The band gaps of 16 crystals of 5 elements were calculated with LDA in GPAW 26.7.0 and are tabulated below. Structures had previously been relaxed with PBEsol. Mean atomic masses derive from the formulas, not from the calculations.

| crystal | band gap (eV) | mean atomic mass (u) |
|---|---|---|
| SiGeSn2Se4S4 (C2) | 1.5 | 65 |
| AlGaIn4Sb2As4 (P3m1) | 0.0 | 92 |
| SrCaHfSnO6 (F-43m) | 3.8 | 52 |
| BaSrHfTiO6 (P4/mmm) | 2.3 | 55 |
| ScTaSiGeO8 (I-4m2) | 3.7 | 38 |
| Ga12BiSb4AsP6 (Cm) | 0.0 | 75 |
| BaCaWMoO8 (I-4) | 3.6 | 49 |
| AlGaIn2As3P (Cm) | 0.3 | 73 |
| Mg3CdHgSe4S (Pm) | 0.5 | 73 |
| CdCuAgSnSe4 (I-4) | 0.0 | 90 |
| BaSrFe4P3Br3 (Amm2) | 0.0 | 65 |
| ScZn2GaIn2O8 (Pm) | 1.6 | 43 |
| Na8Tl2Br2ClF7 (Pm) | 0.6 | 46 |
| Rb2BaMgP2O8 (P-3m1) | 5.2 | 37 |
| Al2GaInAsN3 (Amm2) | 0.0 | 44 |
| Zn4Si2GeSnO12 (R3) | 2.6 | 35 |

The mean atomic mass broadly runs against the band gap: crystals whose band gap is larger mostly have a lower mean atomic mass. The tendency does not hold for SiGeSn2Se4S4 and Al2GaInAsN3: the band gap of SiGeSn2Se4S4 is larger (1.5 eV against 0.0 eV), while its mean atomic mass is higher (65 u against 44 u). The tendency likewise fails for SrCaHfSnO6 and ScZn2GaIn2O8, since SrCaHfSnO6 combines the larger band gap, 3.8 eV against 1.6 eV, with a higher mean atomic mass, 52 u against 43 u. Crystals that contain oxygen, 7 in number, average a band gap of 3.3 eV, the others 0.3 eV. Measured band gaps are usually larger than those obtained with LDA.